For 17 crystals of the Cu3Au type I calculated bulk modulus, lattice parameter a and density with PET-MAD-S 1.6. The runs were done in UPET, and the results are in the table. Mean atomic mass comes from the formula alone, not from the calculations.

\begin{tabular}{lrrrr}
\hline
crystal & bulk modulus (GPa) & mean atomic mass (u) & a (Å) & density (g/cm³) \\
\hline
MgCd3 & 50.15 & 90 & 4.389 & 7.101 \\
ZrZn3 & 103.45 & 72 & 4.032 & 7.277 \\
YIn3 & 53.41 & 108 & 4.613 & 7.332 \\
LaSn3 & 47.86 & 124 & 4.772 & 7.563 \\
ZrIn3 & 67.10 & 109 & 4.474 & 8.078 \\
InAg3 & 73.07 & 110 & 4.194 & 9.870 \\
Cu3Rh & 146.34 & 73 & 3.651 & 10.019 \\
AgPd3 & 147.53 & 107 & 3.960 & 11.423 \\
LuPd3 & 126.15 & 124 & 4.052 & 12.337 \\
Cu3Ir & 190.93 & 96 & 3.655 & 13.018 \\
AuPd3 & 156.74 & 129 & 3.970 & 13.696 \\
TaRh3 & 239.60 & 122 & 3.868 & 14.050 \\
AgAu3 & 113.41 & 175 & 4.136 & 16.401 \\
CdPt3 & 180.35 & 174 & 4.009 & 17.981 \\
Pt3Sn & 177.34 & 176 & 4.018 & 18.021 \\
AgPt3 & 196.69 & 173 & 3.972 & 18.360 \\
TaIr3 & 272.99 & 189 & 3.903 & 21.152 \\
\hline
\end{tabular}

Bulk modulus tends to follow density: the entries with a higher density mostly show a higher bulk modulus. Compare AgAu3 with AgPd3: density 16.401 g/cm³ against 11.423 g/cm³, so AgAu3 has the higher density. Its bulk modulus, 113.41 GPa, is still lower than the 147.53 GPa of AgPd3. Splitting the table, the 3 crystals that contain indium average 64.53 GPa in bulk modulus, against 153.54 GPa for all others.